Results for crystals that contain scandium: Fermi velocity, band gap and density

We calculated the Fermi velocity, band gap and density of 8 crystals that contain scandium with optB86b-vdW. The runs were done in VASP 6.6.1. The table below collects the results.

| crystal | structure | mean Fermi velocity (×10⁵ m/s) | band gap (eV) | density (g/cm³) |
|---|---|---|---|---|
| ScB2 | P6/mmm | 6.0 | 0.000 | 3.7 |
| ScAu2 | I4/mmm | 5.7 | 0.000 | 13.3 |
| ScAg2 | I4/mmm | 5.1 | 0.000 | 7.9 |
| ScCu2 | I4/mmm | 5.0 | 0.000 | 6.4 |
| ScCu | CsCl type | 4.7 | 0.000 | 5.3 |
| ScAl | CsCl type | 4.5 | 0.000 | 3.2 |
| ScAg | CsCl type | 4.3 | 0.000 | 6.4 |
| ScCd | CsCl type | 3.3 | 0.000 | 6.1 |

In this set, the Fermi velocity does not follow the density in any clear way. The density increases monotonically in ScCu2 6.4 g/cm³, ScAg2 7.9 g/cm³, ScAu2 13.3 g/cm³, where one element goes down its group.